Maximum shift of a host atom, density of states near the Fermi level and outward shift of the neighbours for a set of point defects in crystals that contain nickel

Calculated maximum shift of a host atom, density of states near the Fermi level and outward shift of the neighbours are tabulated for 9 point defects in crystals that contain nickel. Calculations were done with PBEsol in VASP.

```
crystal	crystal structure	defect	max. shift of a host atom (Å)	DOS within 0.4 eV of the Fermi level (states/eV per atom)	mean outward shift of neighbours (Å)
CoNi3	I4/mmm	Co-on-Ni antisite (site 1 of 2), cell of 32 atoms	0.0	1.30	-0.005
Fe6NiPt	P4/mmm	Pt-on-Ni antisite, cell of 32 atoms	0.1	1.01	0.067
TlNi2S2	I4/mmm	Ni-on-S antisite, cell of 25 atoms	0.5	0.89	-0.286
NiSe	NiAs type	Ni-on-Se antisite, cell of 32 atoms	0.1	0.79	0.007
Co2NiS4	spinel	S-on-Ni antisite, cell of 28 atoms	0.2	0.54	0.190
Al3CoNiRh	Immm	Rh-on-Co antisite (site 2 of 2), cell of 24 atoms	0.1	0.52	0.054
Al3NiPtIr	P4mm	Ni-on-Al antisite (next to 5 Al, 4 Ni and 4 Pt), cell of 24 atoms	0.1	0.41	0.000
CaNi2P2	I4/mmm	Ca-on-Ni antisite, cell of 25 atoms	0.3	0.38	0.251
Co3NiSi8	R-3m	Si vacancy (site 4 of 4), cell of 35 atoms	0.1	0.30	-0.023
```

In this table, the outward shift of the neighbours does not follow the maximum shift of a host atom in any clear way. The Ca-on-Ni antisite in CaNi2P2 has the largest outward shift of the neighbours in the table, at 0.251 Å. The Ni-on-S antisite in TlNi2S2 has the smallest, at -0.286 Å.